# Minimum direct gaps of crystals of three elements

We calculated the minimum direct gaps of 6 crystals of three elements with HSE12s, using VASP 6.6.1, and the results are collected in the following table. The structures entering these calculations had been optimized with r2SCAN. The mean atomic mass listed in the table follows from the composition and requires no calculation.

```
crystal          structure  minimum direct gap (eV)  mean atomic mass (u)
InCuTe2              P-4m2                     0.92                 108.4
GaAgTe2              I-42d                     1.28                 108.2
CaMg3Se4                Cm                     3.55                  53.6
SrSnO3    cubic perovskite                     4.30                  50.9
Zr2N2O              I4/mmm                     3.21                  45.3
AgBO2                I-42d                     3.71                  37.7
```

The mean atomic mass tends to be lower where the minimum direct gap is larger, although the trend is not strict. An exception is CaMg3Se4: its minimum direct gap (3.55 eV) is larger than that of Zr2N2O (3.21 eV), yet its mean atomic mass (53.6 u) is higher than that of Zr2N2O (45.3 u). Among the crystals considered, SrSnO3 has the largest minimum direct gap (4.30 eV) and InCuTe2 the smallest (0.92 eV). For the 3 crystals that contain oxygen, the mean minimum direct gap amounts to 3.74 eV. The remaining crystals average 1.92 eV.